This table lists the density, volume per atom and maximum zone-centre phonon frequency without LO shift of 8 crystals that contain lead. We calculate all values with PET-MAD-S 1.6 in UPET.

```
crystal             density (g/cm³)  volume per atom (Å³)  max. phonon at Γ, no LO shift (cm⁻¹)
InPb2SbO6 (P4/mmm)              9.0                 13.80                                 735.2
Ge2SnPb5C2 (R3m)                8.5                 25.95                                 468.3
GeSnPb2C2 (Imm2)                8.0                 21.68                                 533.5
PbTiO3 (P4mm)                   7.7                 13.07                                 703.3
Au2GePbSe4 (I-4)                7.3                 28.11                                 234.3
Sn2Pb3Se3S2 (R-3m)              7.0                 27.62                                 221.8
CdHgPb3Se5 (Imm2)               6.2                 35.33                                 172.9
CsPbIF2 (Pmmm)                  5.4                 31.31                                 276.7
```

At 735.2 cm⁻¹, the maximum zone-centre phonon frequency without LO shift of InPb2SbO6 is the highest in the table. CdHgPb3Se5 sits at the other end with 172.9 cm⁻¹. In most cases, a crystal whose volume per atom is larger has a lower maximum zone-centre phonon frequency without LO shift. CsPbIF2 and Sn2Pb3Se3S2 run against this tendency: CsPbIF2 has the larger volume per atom (31.31 Å³ against 27.62 Å³), yet its maximum zone-centre phonon frequency without LO shift is higher (276.7 cm⁻¹ against 221.8 cm⁻¹).